What we had here were 10 films with (111) faces, and for each of them we calculated the surface energy, density of states near the Fermi level and work function with PBE, using VASP.

| crystal | crystal structure | film | surface energy (J/m²) | DOS within 0.2 eV of the Fermi level (states/eV per atom) | work function (eV) |
|---|---|---|---|---|---|
| ZrIr3(111) | Cu3Au type | 13.8 Å | 2.356 | 0.96 | 4.67 |
| ScPt3(111) | Cu3Au type | 6.9 Å | 1.752 | 0.98 | 4.87 |
| Au(111) | fcc | 7.1 Å | 0.692 | 0.32 | 5.18 |
| Co3W(111) | Cu3Au type | 8.3 Å | 2.628 | 1.00 | 5.11 |
| PdSe2(111) | Pa-3 | 3.7 Å | 0.433 | 0.57 | 5.07 |
| Mo(111) | bcc | 7.3 Å | 3.104 | 0.96 | 4.09 |
| GaNi3(111) | Cu3Au type | 6.2 Å | 1.588 | 1.08 | 4.79 |
| K(111) | bcc | 13.6 Å | 0.137 | 0.93 | 2.19 |
| InAg3(111) | Cu3Au type | 12.2 Å | 0.555 | 0.37 | 4.34 |
| W(111) | bcc | 3.6 Å | 3.486 | 1.68 | 4.25 |

Looking down the work function column, Au(111) came out on top with 5.18 eV, while K(111) was at the other end with 2.19 eV. The work functions and densities of states near the Fermi level in the table did not line up in any clear way. Au(111) had a work function of 5.18 eV and Co3W(111) one of 5.11 eV, nearly equal, yet the density of states near the Fermi level of Au(111) was 0.32 states/eV per atom and that of Co3W(111) was 1.00 states/eV per atom.